On the minimum direct gaps of crystals that contain strontium

Calculations with B3LYP in VASP 6.6.1 provide the minimum direct gaps of the 10 crystals that contain strontium gathered in the table below. Before these calculations were made, the structures had been relaxed with a different method, PBEsol. The mean atomic mass is listed alongside the calculated values, although it follows simply from the composition given by the formula.

| crystal | minimum direct gap (eV) | mean atomic mass (u) |
|---|---|---|
| Sr2FeH6 (Fm-3m) | 4.1 | 26 |
| SrCaF4 (R-3m) | 9.6 | 34 |
| SrTiO3 (P4/mbm) | 3.7 | 37 |
| Sr2TiSnO6 (P4/mmm) | 4.9 | 44 |
| SrClF (P4/nmm) | 7.7 | 47 |
| Sr2ZrSnO6 (Fm-3m) | 6.3 | 48 |
| Sr2HfSnO6 (P4/m) | 6.1 | 57 |
| SrBrF (P4/nmm) | 6.8 | 62 |
| BaSrHf2O6 (I-42m) | 5.9 | 68 |
| RbSrI3 (Pnma) | 5.1 | 111 |

In this table the mean atomic mass does not follow the minimum direct gap in any evident manner.